I calculated the mean nearest-neighbour distance, density and density of states near the Fermi level of 18 crystals that contain copper with PBEsol in Quantum ESPRESSO. The results are in the table.

| crystal | structure | mean nearest-neighbour distance (Å) | density (g/cm³) | DOS within 0.2 eV of the Fermi level (states/eV per atom) |
|---|---|---|---|---|
| Ti3Ta2Cu5 | P3m1 | 2.62 | 9.49 | 0.96 |
| Mg2Cu3O5 | Imm2 | 1.93 | 4.66 | 0.75 |
| CuWPb2Se6 | I4/m | 2.58 | 8.18 | 0.70 |
| KMnCu3S4 | P-43m | 2.29 | 3.77 | 0.58 |
| CoCu2SnSe4 | I-42m | 2.37 | 5.92 | 0.54 |
| Ni3Cu3Sb2 | P-4m2 | 2.64 | 9.61 | 0.52 |
| Rb2InCuF6 | Fm-3m | 2.30 | 4.92 | 0.44 |
| Sc2CuSnN4 | P-6m2 | 2.06 | 5.20 | 0.42 |
| CuSe | P4_2/mmc | 2.39 | 5.81 | 0.33 |
| Al2CuPt | P2/m | 2.60 | 9.35 | 0.32 |
| Cu4Ag3 | I4/mmm | 2.57 | 10.08 | 0.30 |
| AlCu2Ag | P2/m | 2.63 | 8.04 | 0.30 |
| Cu2AgAu | P3m1 | 2.59 | 12.52 | 0.29 |
| Cu2Te | F-43m | 2.58 | 8.00 | 0.27 |
| Cu2AgSn | Amm2 | 2.68 | 9.54 | 0.26 |
| Al2NiCu | P4/mmm | 2.50 | 5.96 | 0.23 |
| Li2TlCuS2 | P-6m2 | 2.70 | 5.35 | 0.15 |
| BaGaCuH6 | F-43m | 1.91 | 4.50 | 0.13 |

On the whole, the density is higher where the mean nearest-neighbour distance is larger. An exception is Li2TlCuS2: its mean nearest-neighbour distance is larger than that of Cu4Ag3 (2.70 Å against 2.57 Å), yet its density is lower (5.35 g/cm³ against 10.08 g/cm³). Cu2AgSn and Li2TlCuS2 show that a similar mean nearest-neighbour distance need not mean a similar density: 2.68 Å and 2.70 Å, but 9.54 g/cm³ and 5.35 g/cm³.